The table below lists the substitution energy and gap between filled and empty levels of 9 hydrogen-doped crystals, calculated with r2SCAN+rVV10 in the unnamed code.

<table>
<tr><th>crystal</th><th>crystal structure</th><th>defect</th><th>substitution energy (eV)</th><th>gap between filled and empty levels (eV)</th></tr>
<tr><td>PbTiO3</td><td>P4mm</td><td>H-doped, cell of 30 atoms</td><td>4.725</td><td>0.0</td></tr>
<tr><td>Ge</td><td>P6_3/mmc</td><td>H-doped, cell of 48 atoms</td><td>2.232</td><td>0.0</td></tr>
<tr><td>Ga2O3</td><td>Ia-3</td><td>H-doped, cell of 40 atoms</td><td>5.831</td><td>0.0</td></tr>
<tr><td>SrTiO3</td><td>cubic perovskite</td><td>H-doped, cell of 40 atoms</td><td>4.503</td><td>0.0</td></tr>
<tr><td>BaTiO3</td><td>R3m</td><td>H-doped, cell of 35 atoms</td><td>4.394</td><td>0.0</td></tr>
<tr><td>Ca2SiO4</td><td>I4/mmm</td><td>H-doped, cell of 35 atoms</td><td>7.109</td><td>0.3</td></tr>
<tr><td>ZrSiO4</td><td>I4_1/amd</td><td>H-doped, cell of 36 atoms</td><td>6.868</td><td>0.6</td></tr>
<tr><td>GeNi2O4</td><td>spinel</td><td>H-doped, cell of 28 atoms</td><td>3.962</td><td>1.1</td></tr>
<tr><td>LiNbO3</td><td>R3c</td><td>H-doped, cell of 70 atoms</td><td>2.511</td><td>3.9</td></tr>
</table>

For substitution energy, the extremes are H-doped Ca2SiO4 with 7.109 eV and H-doped Ge with 2.232 eV. In this set of crystals, the substitution energy does not follow the gap between filled and empty levels in any clear way. Defect energies refer to neutral defects, with atoms exchanged with the pure elements.